### Elastic constant C44 and Poisson's ratio for a set of crystals that contain tellurium

We computed the elastic constant C44 and Poisson's ratio of 19 crystals that contain tellurium with PET-OMat-S in UPET. The values are listed below.

| crystal | structure | C44 (GPa) | Poisson's ratio |
|---|---|---|---|
| HgZnTe2 | P6_3mc | 14.7 | 0.32 |
| La2TeS2 | P-3m1 | 28.9 | 0.32 |
| Fe5NiTe6 | P-3m1 | 31.9 | 0.12 |
| FeNi2TeO6 | R3 | 72.6 | 0.29 |
| MnCdTeSe | P3m1 | 2.6 | 0.43 |
| NaInTe2 | R-3m | 14.9 | 0.27 |
| HfPdTe4 | P-3m1 | 8.0 | 0.27 |
| VCr3Te6 | R-3 | 40.9 | 0.21 |
| Zn4HgTe5 | I-4 | 26.8 | 0.30 |
| Cr5NiTe6 | P-3m1 | 29.0 | 0.29 |
| ThSbTe | P4/nmm | 31.9 | 0.29 |
| Ba2MgTeO6 | Fm-3m | 89.3 | 0.24 |
| BeCd2Te3 | P3m1 | 14.9 | 0.32 |
| Cd8Te3Se4S | R3m | 11.7 | 0.35 |
| CuGeTeS | R3m | 25.6 | 0.38 |
| Mg5HgTe4Se2 | P3m1 | 10.6 | 0.35 |
| MnPtTe2 | P-3m1 | 13.9 | 0.42 |
| LaSmSb2Te2 | P4mm | 4.0 | 0.37 |
| ZnFeTe2 | P-3m1 | 31.8 | 0.29 |

The Poisson's ratio is highest for MnCdTeSe (0.43) and lowest for Fe5NiTe6 (0.12). In most cases, a higher Poisson's ratio goes together with a lower elastic constant C44. A comparison of La2TeS2 with HfPdTe4 runs against this tendency: La2TeS2 has a higher Poisson's ratio (0.32 against 0.27), and yet its elastic constant C44, 28.9 GPa, is higher than the 8.0 GPa of HfPdTe4. If the table is split into the 3 crystals that contain iron and the others, the mean Poisson's ratio is 0.23 for the first group and 0.32 for the second.